For 18 crystals that contain aluminium, density of states near the Fermi level and Fermi velocity were calculated with PBE in FLEUR MaX-R8.1, and the table gives the results. All calculations use structures relaxed with PBEsol. The mean atomic mass is not a calculated result but follows from the formula. Whether every crystal here can actually be made is not shown by calculations of this kind. Some exist only on paper.

| crystal | structure | mean atomic mass (u) | DOS within 0.2 eV of the Fermi level (states/eV per atom) | mean Fermi velocity (×10⁵ m/s) |
|---|---|---|---|---|
| Al2Co | P-3m1 | 37.6 | 0.586 | 4.743 |
| AlPt3 | Cu3Au type | 153.1 | 0.657 | 3.851 |
| AlHg3 | I4/mmm | 157.2 | 0.332 | 12.381 |
| AlCuAg | half-Heusler | 66.1 | 0.381 | 11.446 |
| AlSb | rock salt | 74.4 | 0.570 | 8.894 |
| AlFeNiRh | Pmmm | 61.1 | 0.882 | 2.620 |
| AlNi2W | Heusler | 82.1 | 0.646 | 3.906 |
| TaAl2Pt | I4/mmm | 107.5 | 0.564 | 3.602 |
| LiAlCuAu | F-43m | 73.6 | 0.260 | 11.780 |
| AlMo | Cmmm | 61.5 | 0.567 | 6.615 |
| NbAl2 | P6/mmm | 49.0 | 0.597 | 4.344 |
| MnAl2Fe | P4/mmm | 41.2 | 0.771 | 2.706 |
| AlFePtRh | Pmmm | 95.2 | 0.750 | 2.980 |
| ZnAlCo | half-Heusler | 50.4 | 0.546 | 5.592 |
| AlCo | P3m1 | 43.0 | 0.891 | 2.425 |
| ScAlSb2 | P4/mmm | 78.9 | 0.406 | 5.585 |
| AlFe2Si | Heusler | 41.7 | 0.772 | 3.219 |
| AlCoNiCu | F-43m | 52.0 | 1.201 | 2.318 |

Broadly, Fermi velocity falls as density of states near the Fermi level rises. An exception is Al2Co. Its density of states near the Fermi level, 0.586 states/eV per atom, is higher than that of TaAl2Pt, 0.564 states/eV per atom, but its Fermi velocity, 4.743 ×10⁵ m/s, is higher than the 3.602 ×10⁵ m/s of TaAl2Pt.